Calculations with rigid-ion Morse in LAMMPS give the mean nearest-neighbour distance, maximum zone-centre phonon frequency without LO shift, minimum optical phonon frequency and density for each of the 18 crystals that contain tin in the table.

| crystal | structure | mean nearest-neighbour distance (Å) | max. phonon at Γ, no LO shift (cm⁻¹) | min. optical phonon at Γ (cm⁻¹) | density (g/cm³) |
|---|---|---|---|---|---|
| ZrSi2SnO8 | P3m1 | 1.741 | 1165.0 | −227.8 | 2.4 |
| SiGeSn2O8 | P3m1 | 1.752 | 1066.6 | −186.3 | 2.8 |
| Mg4TiSnO8 | F-43m | 1.923 | 848.0 | 153.9 | 4.1 |
| Sr2MgSn2O7 | P-42_1m | 2.020 | 817.3 | −113.3 | 4.3 |
| Sc2ZnSnO6 | P-6m2 | 2.001 | 751.9 | 65.8 | 5.0 |
| MgAl2SnO6 | R32 | 1.914 | 878.5 | −191.3 | 5.1 |
| Zr2SiSnO8 | I-4m2 | 1.805 | 1025.7 | −79.9 | 5.2 |
| SrCaZrSnO6 | P4/mmm | 2.202 | 953.1 | −68.3 | 5.2 |
| Ba2SnO4 | Pnma | 2.106 | 775.1 | −108.2 | 5.6 |
| SiGe2SnO8 | Cmmm | 1.883 | 968.8 | 120.0 | 6.0 |
| BaCa2Sn3O9 | P4/mmm | 2.185 | 796.8 | −45.1 | 6.0 |
| SiGeSn2O8 | Immm | 1.874 | 939.5 | −78.4 | 6.2 |
| ZrTiSn2O8 | I-4 | 1.937 | 831.9 | −68.4 | 6.2 |
| BaFe2SnO6 | R3 | 2.039 | 802.0 | 115.5 | 6.3 |
| SrSnO3 | I4/mcm | 2.173 | 860.0 | −25.3 | 6.3 |
| Ba3Zr2SnO9 | P4/mmm | 2.251 | 835.2 | 79.8 | 6.5 |
| Ba3Zr2SnO9 | Cmmm | 2.249 | 855.5 | 93.0 | 6.5 |
| Ba3TiSn2O9 | P4/mmm | 2.191 | 680.7 | 89.7 | 6.8 |

No crystal in the table has a mean nearest-neighbour distance above that of Ba3Zr2SnO9 (P4/mmm), which is 2.251 Å, and none has one below that of ZrSi2SnO8, which is 1.741 Å. As a tendency, a larger mean nearest-neighbour distance goes with a higher density. A few crystals may depart from it.

An exception can be seen in Sr2MgSn2O7 and SiGeSn2O8 (Immm). With a mean nearest-neighbour distance of 2.020 Å against 1.874 Å, Sr2MgSn2O7 has the larger mean nearest-neighbour distance, and still its density is lower: 4.3 g/cm³ against 6.2 g/cm³ for SiGeSn2O8 (Immm). Compare Sr2MgSn2O7 and BaFe2SnO6. With a mean nearest-neighbour distance of 2.020 Å and 2.039 Å, they are almost alike in this respect, yet the density is 4.3 g/cm³ for Sr2MgSn2O7 and 6.3 g/cm³ for BaFe2SnO6.

The phonon frequencies in the table follow one convention: a negative number stands for an imaginary frequency, and an imaginary frequency means that the structure is unstable in this form.